**A survey of films that contain arsenic by calculated ionisation energy and electron affinity**

For 6 films that contain arsenic, the ionisation energy and electron affinity listed here were calculated with PBEsol+D3(BJ), using VASP. Before these calculations, the structures were relaxed with another method, PBE.

```
crystal	crystal structure	film	ionisation energy (eV)	electron affinity (eV)
AlInAs2(11-20)	R3m	4.2 Å	5.4	3.71
Ga5As2P3(11-20)	R3m	7.9 Å	5.2	4.09
Al2Ga3As5(100)	Imm2	8.1 Å	5.2	4.07
Al6SbAs4P(010)	Cm	6.1 Å	5.1	5.10
AlGa2As2N(100)	I-4m2	3.8 Å	4.9	4.53
Ga2BiAs(11-20)	P3m1	6.5 Å	4.7	4.43
```

The electron affinity ranges from 3.71 eV for AlInAs2(11-20) to 5.10 eV for Al6SbAs4P(010). Crystals with a larger electron affinity mostly have a lower ionisation energy. For Al6SbAs4P(010), the electron affinity of 5.10 eV exceeds the 4.43 eV of Ga2BiAs(11-20), yet its ionisation energy is higher, 5.1 eV against 4.7 eV, contrary to the trend.